This brief records the formation energy and net spin moment per atom outside the frozen 4f shells calculated for 8 crystals of four elements. All values came from PBE calculations run in VASP.

```
crystal               formation energy (eV/atom)  net moment per atom, without frozen 4f (μB)
DyY3Fe4Si4 (P4mm)                          -0.65                                         0.00
HoCr2Fe2Si2 (Pnnm)                         -0.42                                         0.00
Ca3Tb4Mn4Sn13 (P4/m)                       -0.38                                         0.50
Nd2Zn4Ga4Ni (P4/mmm)                       -0.35                                         0.00
Dy12Mn2Co3Pb (Immm)                        -0.15                                         0.09
Dy2CrBC (Pnma)                             -0.14                                         0.15
Tb2Ga2Co15C3 (R-3m)                        -0.09                                         0.69
PrMn2Fe2Sn2 (Pnnm)                         -0.04                                         1.38
```

Crystals with a higher formation energy mostly had a larger net spin moment per atom outside the frozen 4f shells as well. Dy12Mn2Co3Pb (formation energy -0.15 eV/atom, net spin moment per atom outside the frozen 4f shells 0.09 μB) and Ca3Tb4Mn4Sn13 (formation energy -0.38 eV/atom, net spin moment per atom outside the frozen 4f shells 0.50 μB) did not fit: the crystal with the higher formation energy had the smaller net spin moment per atom outside the frozen 4f shells. The 3 crystals that contain manganese had a mean net spin moment per atom outside the frozen 4f shells of 0.66 μB. The others had a mean of 0.17 μB.